Calculated net spin moment per atom and formation energy are given for 7 crystals that contain nickel. The calculations were done with PBE in VASP 6.6.1. The mean atomic mass is fixed by the formula. It is not obtained from the calculations.

```
crystal      structure  net moment per atom (μB)  mean atomic mass (u)  formation energy (eV/atom)
Mg6Ni16Ge7       Fm-3m                       0.0                    55                      -0.380
In4Ni5Sn3         I4mm                       0.0                    92                      -0.177
Y4TiNi3O12         P-1                       0.2                    39                      -2.552
Ca3Co6NiB2        R-3m                       0.4                    46                      -0.101
Co3NiCu2            Cm                       0.9                    60                       0.069
Mn2Ni6Pd3Pt       Pmm2                       1.0                    81                      -0.086
Fe2Co3Ni            Cm                       1.8                    58                       0.019
```

The formation energy ranges from -2.552 eV/atom for Y4TiNi3O12 to 0.069 eV/atom for Co3NiCu2. Crystals with a larger net spin moment per atom mostly have a higher formation energy as well. This is a tendency, not a strict rule. One exception is Y4TiNi3O12 compared with In4Ni5Sn3: Y4TiNi3O12 has the larger net spin moment per atom of the two (0.2 μB against 0.0 μB), yet its formation energy is lower (-2.552 eV/atom against -0.177 eV/atom). Of these crystals, 3 contain cobalt. Their mean formation energy is -0.004 eV/atom. For the others, it is -0.799 eV/atom.